This table gathers calculated values of band gap and density for 10 crystals that contain cadmium. The calculations used PBEsol and were run in VASP 6.6.1.

```json
[
  {"crystal": "ZnCd7S8 (P3m1)", "band gap (eV)": 1.13, "density (g/cm³)": 4.8},
  {"crystal": "Zn7CdTe8 (F-43m)", "band gap (eV)": 1.08, "density (g/cm³)": 5.8},
  {"crystal": "CdSe (zinc blende)", "band gap (eV)": 0.48, "density (g/cm³)": 5.6},
  {"crystal": "CdSe (I-4m2)", "band gap (eV)": 0.42, "density (g/cm³)": 5.6},
  {"crystal": "CdGeAs2 (P-4m2)", "band gap (eV)": 0.00, "density (g/cm³)": 5.5},
  {"crystal": "CdO (rock salt)", "band gap (eV)": 0.00, "density (g/cm³)": 8.2},
  {"crystal": "CdTe (NiAs type)", "band gap (eV)": 0.00, "density (g/cm³)": 7.3},
  {"crystal": "CdTe (P6_3/mmc)", "band gap (eV)": 0.00, "density (g/cm³)": 6.0},
  {"crystal": "CdHg7Te8 (F-43m)", "band gap (eV)": 0.00, "density (g/cm³)": 7.6},
  {"crystal": "CdSe (I4mm)", "band gap (eV)": 0.00, "density (g/cm³)": 6.6}
]
```

At the two ends of the density range sit CdO, with 8.2 g/cm³, and ZnCd7S8, with 4.8 g/cm³. Crystals with a higher density tend to have a smaller band gap. An exception appears for Zn7CdTe8 and CdGeAs2, where Zn7CdTe8 has the higher density (5.8 g/cm³ against 5.5 g/cm³) but a larger band gap (1.08 eV against 0.00 eV).